# How point defects in crystals that contain oxygen compare in gap between filled and empty levels and maximum atomic spin moment

Here are 8 point defects in crystals that contain oxygen, each with its gap between filled and empty levels and maximum atomic spin moment. The numbers come from calculations with r2SCANh, run in the unnamed plane-wave code. Before these calculations, the structures had already been relaxed with r2SCAN.

| crystal | crystal structure | defect | gap between filled and empty levels (eV) | max. spin moment of an atom (μB) |
|---|---|---|---|---|
| Ni2SiO4 | spinel | S-doped, cell of 28 atoms | 2.7 | 1.7 |
| Zr2HfTiO8 | I-4 | Hf vacancy, cell of 47 atoms | 2.0 | 0.8 |
| CaMo2PbO8 | I-4 | H interstitial, cell of 25 atoms | 1.8 | 0.4 |
| MgMoO4 | C2/m | In-doped, cell of 24 atoms | 0.2 | 0.3 |
| CaMoO4 | I4_1/a | V-doped, cell of 48 atoms | 0.6 | 0.2 |
| Mg2SiO4 | spinel | Sb-doped, cell of 56 atoms | 1.9 | 0.2 |
| CaO2 | C2/c | Na-doped, cell of 54 atoms | 0.3 | 0.1 |
| NaCNO | R3m | Na vacancy, cell of 51 atoms | 0.0 | 0.0 |

- The gap between filled and empty levels and the maximum atomic spin moment mostly move together. A larger gap between filled and empty levels usually comes with a larger maximum atomic spin moment.
- V-doped CaMoO4 and In-doped MgMoO4 break the pattern. The gap between filled and empty levels of V-doped CaMoO4, 0.6 eV, is larger than the 0.2 eV of In-doped MgMoO4. Even so, its maximum atomic spin moment is smaller: 0.2 μB against 0.3 μB.
- Of all the crystals here, S-doped Ni2SiO4 has the largest maximum atomic spin moment, at 1.7 μB. The Na vacancy in NaCNO has the smallest, at 0.0 μB.